## Band gaps computed for crystals of space group P4/mmm

We calculate the band gaps of 14 crystals of space group P4/mmm with G0W0@PBE in VASP 6.6.1, and the following table reports the results. Before these calculations, we relax the crystal structures with PBE. We derive the mean atomic mass from the formula alone, not from the calculations.

| crystal | band gap (eV) | mean atomic mass (u) |
|---|---|---|
| YAlN2 | 0.91 | 36.0 |
| NaCuCl2 | 1.57 | 39.4 |
| YBi2ClO4 | 2.27 | 75.8 |
| ZrTiO4 | 2.68 | 33.8 |
| TaAlPb2O6 | 2.85 | 71.8 |
| Ba2TiSnO6 | 2.94 | 53.7 |
| SrHf2PbO6 | 3.83 | 74.8 |
| Li5CuSO2 | 3.83 | 18.0 |
| BaZr2PbO6 | 3.92 | 62.3 |
| BaSrZr2O6 | 4.59 | 50.3 |
| Li4SO | 4.68 | 12.6 |
| Ba2ZrHfO6 | 4.78 | 64.0 |
| Li6IClO2 | 6.09 | 23.6 |
| CsKBr2 | 6.12 | 83.0 |

Among these crystals, CsKBr2 has the largest band gap, 6.12 eV, and YAlN2 the smallest, 0.91 eV. The data reveal no systematic link between the band gap and the mean atomic mass. A mean band gap of 4.87 eV characterizes the 3 crystals that contain lithium, compared with 3.31 eV for the others. For Li6IClO2 the band gap is 6.09 eV, for CsKBr2 it is 6.12 eV, almost the same. The mean atomic mass, in contrast, differs clearly: 23.6 u and 83.0 u.